### Crystals that contain aluminium: formation energy, minimum optical phonon frequency and static permittivity

For 7 crystals that contain aluminium, I calculated the formation energy, minimum optical phonon frequency and static permittivity with PBE, using VASP. The values are collected below.

\begin{tabular}{lrrrr}
\hline
crystal & structure & formation energy (eV/atom) & min. optical phonon at Γ (cm⁻¹) & static relative permittivity \\
\hline
TaAlO4 & I-4m2 & -2.8829 & 168.2 & 16.89 \\
Al3Ga2As2P3 & Imm2 & -0.4893 & 81.0 & 12.03 \\
AlGaIn2O6 & R3 & -1.9446 & 134.7 & 14.92 \\
YAlN2 & R3m & -1.1682 & 135.7 & 12.70 \\
YAlO3 & P6\_3/mmc & -3.2622 & 110.2 & 16.32 \\
NbAlO4 & P-4m2 & -2.6485 & 49.8 & 186.11 \\
Al2B3P5 & C2 & -0.3271 & 205.3 & 10.95 \\
\hline
\end{tabular}

Al2B3P5 shows the lowest static permittivity (10.95), and NbAlO4 the highest (186.11). The static permittivity and the formation energy broadly move in opposite directions. Crystals with a higher static permittivity mostly have a lower formation energy. Compare NbAlO4 with YAlO3. The static permittivity is 186.11 for NbAlO4 and 16.32 for YAlO3, so it is higher for NbAlO4, yet the formation energy of NbAlO4, -2.6485 eV/atom, is higher than the -3.2622 eV/atom of YAlO3.